Crystals that contain silicon compared by band gap, density and mean nearest-neighbour distance

The table below lists 10 crystals that contain silicon with their band gap, density and mean nearest-neighbour distance, all calculated with PBEsol in VASP.

```
crystal	structure	band gap (eV)	density (g/cm³)	mean nearest-neighbour distance (Å)
LiAlSi	half-Heusler	0.00	2.01	2.5546
ZrSiO4	Imm2	5.00	2.12	1.7062
MgSiN2	R3m	1.52	3.08	1.7850
Si3C3N8	P-6	2.26	3.37	1.5379
Si10GeSn5	P2	0.00	4.06	2.4538
Si5Ge7	Pm	0.32	4.17	2.3884
CoNiSi4	I4_1/amd	0.00	5.04	2.3017
ZrMo3Si8	C222	0.00	5.98	2.5426
HfTiSi	Cmcm	0.00	8.42	2.6456
Hf3SiO8	Pmm2	2.70	9.06	1.8970
```

The mean nearest-neighbour distance and the band gap mostly move in opposite directions here. A crystal with a larger mean nearest-neighbour distance usually has a smaller band gap. One exception is ZrSiO4 compared with Si3C3N8: ZrSiO4 has the larger mean nearest-neighbour distance of the two (1.7062 Å against 1.5379 Å), yet its band gap is larger (5.00 eV against 2.26 eV).